**Computed ionisation energy, electron affinity and minimum direct gap for single layers**

For 9 single layers, the ionisation energy, electron affinity and minimum direct gap were calculated with optB88-vdW in CP2K and are given in the table. Before these calculations, the structures were relaxed with PBE+D3(BJ).

| crystal | ionisation energy (eV) | electron affinity (eV) | minimum direct gap (eV) |
|---|---|---|---|
| CdMoTeO6 | 8.312 | 5.0 | 3.32 |
| WMoSe4 | 5.360 | 3.8 | 1.53 |
| GaTe | 4.612 | 3.4 | 1.25 |
| WMoTe4 | 4.195 | 3.0 | 1.17 |
| As2Te3 | 4.801 | 4.1 | 0.91 |
| HfBrN | 6.458 | 4.1 | 2.31 |
| PtSe2 | 5.817 | 4.5 | 1.58 |
| InS | 6.724 | 4.9 | 1.88 |
| Re3Se4Cl | 6.425 | 5.2 | 1.35 |

The values of minimum direct gap span from 3.32 eV for CdMoTeO6 down to 0.91 eV for As2Te3. The ionisation energy and the minimum direct gap tend to rise together across the table. Compared with GaTe, As2Te3 goes against the tendency. Its ionisation energy is higher (4.801 eV against 4.612 eV), but its minimum direct gap is smaller (0.91 eV against 1.25 eV).